## Table of band gap, ionisation energy and electron affinity for single layers

We calculated the band gap, ionisation energy and electron affinity of 18 single layers with LAK, using VASP. The results are listed below. All structures had been relaxed beforehand with PBE+D3(BJ).

```
crystal   band gap (eV)  ionisation energy (eV)  electron affinity (eV)
ZrHf2S6           1.735                     6.8                     5.1
BiSb3Te6          0.996                     5.0                     4.0
MoS2              1.947                     6.2                     4.2
SnS2              2.255                     7.2                     5.0
SnSe2             1.325                     6.3                     5.0
Sb2Te3            0.931                     4.8                     3.9
WMoS4             1.971                     6.0                     4.1
AgNO2             1.635                     6.6                     5.0
Ge2CO2            2.399                     8.0                     5.6
PbI2              3.157                     6.6                     3.4
CdI2              3.031                     6.6                     3.6
TiSn4S10          1.243                     7.0                     5.7
Sc2Te3            0.801                     5.4                     4.6
WS2               2.137                     5.9                     3.8
WSe2              1.838                     5.2                     3.4
CdCl2             4.911                     8.5                     3.6
TiCdCl6           2.478                     8.3                     5.8
ZrV2H2O6          3.271                     8.1                     4.8
```

Crystals with a higher ionisation energy mostly have a larger band gap as well. TiSn4S10 and WS2 run counter to this tendency. The ionisation energy of TiSn4S10 (7.0 eV) exceeds that of WS2 (5.9 eV), whereas the band gap of TiSn4S10 (1.243 eV) is smaller than that of WS2 (2.137 eV).

For the 3 entries that contain cadmium, the mean band gap comes to 3.473 eV. The other entries average 1.843 eV. Of all entries, CdCl2 has the largest band gap (4.911 eV) and Sc2Te3 the smallest band gap (0.801 eV).